On the bulk modulus, Debye temperature and lattice parameter a of crystals with the cubic Laves structure

Set out below are the bulk modulus, Debye temperature and lattice parameter a of 16 crystals with the cubic Laves structure. Every value was calculated with MACE, using MACE-MPA-0.

| crystal | bulk modulus (GPa) | elastic Debye temperature (K) | a (Å) |
|---|---|---|---|
| ScAl2 | 98 | 601.62 | 7.599 |
| TiNi2 | 178 | 475.65 | 6.725 |
| Co2Mo | 196 | 442.79 | 6.610 |
| V2Mo | 211 | 425.81 | 6.984 |
| V2W | 219 | 413.70 | 7.010 |
| TiZn2 | 121 | 413.49 | 7.129 |
| TiMo2 | 207 | 394.22 | 7.370 |
| ErAl2 | 78 | 377.31 | 7.835 |
| ZrZn2 | 97 | 341.09 | 7.372 |
| TaFe2 | 198 | 317.35 | 6.821 |
| HfZn2 | 106 | 310.95 | 7.333 |
| BaAl2 | 34 | 301.78 | 8.530 |
| CsP2 | 51 | 270.05 | 8.346 |
| ThPt2 | 173 | 188.99 | 7.828 |
| KSb2 | 35 | 166.84 | 9.188 |
| CsHg2 | 7 | 60.17 | 9.768 |

Of the crystals in the table, ScAl2 has the highest Debye temperature, at 601.62 K, and CsHg2 the lowest, at 60.17 K. There is a general tendency for the Debye temperature to be lower in those crystals whose lattice parameter a is larger. Compare ScAl2 with TaFe2: the lattice parameter a is larger for ScAl2 (7.599 Å, against 6.821 Å), whereas the Debye temperature is higher (601.62 K, against 317.35 K). Down the group, the Debye temperature decreases steadily: TiZn2 413.49 K, ZrZn2 341.09 K, HfZn2 310.95 K.